8 crystals that contain antimony. Columns: volume per atom and density. Values calculated with SCAN, run in VASP. Mean atomic mass: taken from the formula, not computed.

| crystal | mean atomic mass (u) | volume per atom (Å³) | density (g/cm³) |
|---|---|---|---|
| Si3Sb4 (P-43m) | 81.6 | 27.56 | 4.92 |
| Sr3SbN (Pm-3m) | 79.7 | 27.92 | 4.74 |
| GaInSbAs (P3m1) | 95.3 | 28.44 | 5.56 |
| AlInSbAs (R3m) | 84.6 | 28.68 | 4.90 |
| In3Sb2P (Imm2) | 103.2 | 31.33 | 5.47 |
| In2SbAs (P3m1) | 106.6 | 31.50 | 5.62 |
| AlGaIn2Sb4 (P-4m2) | 101.7 | 31.81 | 5.31 |
| In4Sb3As (Amm2) | 112.4 | 33.09 | 5.64 |

In4Sb3As has the highest density in the table, 5.64 g/cm³. Sr3SbN has the lowest, 4.74 g/cm³. Where the density is higher, the mean atomic mass is mostly higher too.

Exception: Si3Sb4 has the higher density (4.92 g/cm³ vs 4.90 g/cm³ for AlInSbAs), but its mean atomic mass is lower (81.6 u vs 84.6 u). Mean density: 5.43 g/cm³ for the 4 crystals that contain arsenic, 5.11 g/cm³ for the others.

These calculations do not show whether all of these crystals can be made. Some exist only on paper.